# Computed effective hole mass and formation energy, crystals of space group Cm

Given: the effective hole mass and formation energy of 10 crystals of space group Cm, as calculated with PW91 in SIESTA 5.4.2.

| crystal | hole mass (mₑ) | formation energy (eV/atom) |
|---|---|---|
| ScAl3O6 | 4.275 | -3.18 |
| Al2GaInO6 | 2.708 | -2.32 |
| Li4SiGeO6 | 2.696 | -2.23 |
| BaPb3S2O10 | 2.671 | -1.58 |
| ScIn3O6 | 2.463 | -2.03 |
| Mg6ZnCdO8 | 1.112 | -2.44 |
| Zn3CdO4 | 0.298 | -1.37 |
| ZnBe2Cd4HgSe8 | 0.240 | -0.56 |
| Al4In2As5P | 0.213 | -0.45 |
| Ga4As3P | 0.070 | -0.38 |

Ga4As3P has the highest formation energy in the table, -0.38 eV/atom. ScAl3O6 has the lowest formation energy, -3.18 eV/atom. As a tendency, the formation energy is lower where the effective hole mass is larger.

The tendency does not hold for Li4SiGeO6 against Mg6ZnCdO8. With an effective hole mass of 2.696 mₑ against 1.112 mₑ, Li4SiGeO6 still has a formation energy of -2.23 eV/atom, which is higher than the -2.44 eV/atom of Mg6ZnCdO8. Split the table: 7 crystals contain oxygen, with a mean formation energy of -2.16 eV/atom. The others average -0.46 eV/atom.